### Mean nearest-neighbour distance, work function and surface energy of films with (111) faces

This entry collects calculated values of the mean nearest-neighbour distance, work function and surface energy for 9 films with (111) faces. All calculations were carried out in VASP at the PBE level.

```
crystal     crystal structure    film  mean nearest-neighbour distance (Å)  work function (eV)  surface energy (J/m²)
Sn(111)                   fcc   5.6 Å                               3.2413                 4.0                    0.2
MgIn3(111)         Cu3Au type  10.7 Å                               3.2131                 3.8                    0.3
CeSn3(111)         Cu3Au type   5.4 Å                               3.1867                 3.6                    0.7
In(111)                   bcc   7.7 Å                               3.1694                 3.8                    0.3
Al3Ag(111)         Cu3Au type  18.8 Å                               2.8735                 4.1                    0.6
Pd(111)                   fcc   4.5 Å                               2.7873                 5.3                    1.3
HfRh3(111)         Cu3Au type   4.5 Å                               2.6465                 4.6                    2.1
Al3Ni(111)         Cu3Au type  13.3 Å                               2.6080                 4.0                    0.6
Ni(111)                   fcc   6.1 Å                               2.4630                 5.0                    1.9
```

Taken as a whole, the data suggest that a larger mean nearest-neighbour distance is usually accompanied by a lower surface energy. The tendency does not hold for Pd(111) and Al3Ni(111). With a mean nearest-neighbour distance of 2.7873 Å, Pd(111) exceeds Al3Ni(111) (2.6080 Å) in this respect, but its surface energy of 1.3 J/m² is higher than that of Al3Ni(111), which is 0.6 J/m². Among the crystals listed, HfRh3(111) has the highest surface energy, at 2.1 J/m², and Sn(111) the lowest, at 0.2 J/m².